**Comparing distance to the site's neighbours and change in volume per atom among point defects in crystals that contain selenium**

Using VASP 6.6.1 with rev-vdW-DF2, the distance to the site's neighbours and change in volume per atom were calculated for 8 point defects in crystals that contain selenium, and the results are gathered in the table.

```
crystal    crystal structure                      defect  mean distance to neighbours (Å)  change in volume (%)
WMoTeSe3                P3m1  Bi-doped, cell of 36 atoms                           2.8498                  3.34
MoSe2               P6_3/mmc                    12.5% In                           2.7004                  2.81
Pb4Se3S                 Pmm2                     8.33% I                           3.3148                  1.63
WMoSe4                 P-6m2                    6.25% Sb                           2.7812                  1.12
MoSnSe4                P-6m2  Sb-doped, cell of 24 atoms                           2.7870                  0.64
Ge4TeSeS2                 Pm                    6.25% Ga                           2.7497                 -0.65
Sb2Se3                  Pnma                    12.5% Si                           2.6243                 -1.58
PtSn2SeS5               P3m1  Rh-doped, cell of 36 atoms                           2.3984                 -1.81
```

Among these crystals, Pb4Se3S with 8.33% I has the largest distance to the site's neighbours at 3.3148 Å, while Rh-doped PtSn2SeS5 has the smallest at 2.3984 Å. There is a general trend for the change in volume per atom to be larger where the distance to the site's neighbours is larger. Sb-doped MoSnSe4 does not fit this tendency: its distance to the site's neighbours is larger than that of MoSe2 with 12.5% In (2.7870 Å against 2.7004 Å), yet its change in volume per atom is smaller (0.64 % against 2.81 %).